## Calculated lattice parameter c and volume per atom for crystals with the rutile structure

The table lists the lattice parameter c and volume per atom of 6 crystals with the rutile structure, all calculated with revPBE+D3(BJ) in CP2K.

<table>
<tr><th>crystal</th><th>c (Å)</th><th>volume per atom (Å³)</th></tr>
<tr><td>SiO2</td><td>2.6830</td><td>7.8</td></tr>
<tr><td>MgF2</td><td>3.1469</td><td>11.5</td></tr>
<tr><td>ZnF2</td><td>3.2021</td><td>12.1</td></tr>
<tr><td>SnO2</td><td>3.2705</td><td>12.5</td></tr>
<tr><td>SiS2</td><td>3.3368</td><td>16.5</td></tr>
<tr><td>SiSe2</td><td>3.6118</td><td>20.4</td></tr>
</table>

The largest lattice parameter c belongs to SiSe2 (3.6118 Å) and the smallest to SiO2 (2.6830 Å). Every crystal occupies the same place in the ranking by lattice parameter c as in the ranking by volume per atom. The lattice parameter c rises step by step along SiO2 2.6830 Å, SiS2 3.3368 Å, SiSe2 3.6118 Å, where one element is replaced by the next one down its group.